The table holds calculated minimum optical phonon frequency and lattice parameter a. It covers 6 crystals of space group P1. The method is PET-OMAD-S, and the program is UPET.

```
crystal       min. optical phonon at Γ (cm⁻¹)  a (Å)
Mg4ZrSi2SnN8                           146.00  5.045
Si5Ge7P16                               51.15  6.926
Mg4HfSi2SnN8                           140.68  5.054
Te2Se7                                  64.49  6.661
Mg4Si2GeSnN8                           148.66  5.126
Cd4Si2GeSnN8                            83.68  5.425
```

Where the lattice parameter a is larger, the minimum optical phonon frequency is usually lower. Mg4Si2GeSnN8 and Mg4ZrSi2SnN8 are one exception to this. The lattice parameter a of Mg4Si2GeSnN8 is larger (5.126 Å against 5.045 Å). Its minimum optical phonon frequency is higher (148.66 cm⁻¹ against 146.00 cm⁻¹). The minimum optical phonon frequency ranges from 51.15 cm⁻¹ for Si5Ge7P16 to 148.66 cm⁻¹ for Mg4Si2GeSnN8. The mean minimum optical phonon frequency is 145.11 cm⁻¹ for the 3 crystals that contain magnesium. For the remaining crystals it is 66.44 cm⁻¹.